Crystals of two elements, calculated volume per atom and net spin moment per atom

The table lists the volume per atom and net spin moment per atom of 7 crystals of two elements, calculated with r2SCAN+rVV10 in VASP. Mean atomic mass: taken from the formula, not from the calculations.

| crystal | structure | mean atomic mass (u) | volume per atom (Å³) | net moment per atom (μB) |
|---|---|---|---|---|
| CoCu | WC type | 61.24 | 11.158 | 0.889 |
| FeNi3 | R-3m | 57.98 | 10.768 | 1.232 |
| TmSb | rock salt | 145.34 | 29.450 | 0.849 |
| MnAl | P4/mmm | 40.96 | 13.247 | 1.315 |
| MnRh | CsCl type | 78.92 | 13.726 | 2.087 |
| CrSb2 | Pnn2 | 98.51 | 23.157 | 0.000 |
| HoN | rock salt | 89.47 | 14.192 | 2.000 |

Volume per atom: maximum 29.450 Å³ (TmSb), minimum 10.768 Å³ (FeNi3). The volume per atom tends to be larger where the mean atomic mass is higher. Counterexample: CoCu and MnAl. Mean atomic mass: 61.24 u and 40.96 u. Volume per atom: 11.158 Å³ and 13.247 Å³. So CoCu has the higher mean atomic mass and yet the smaller volume per atom.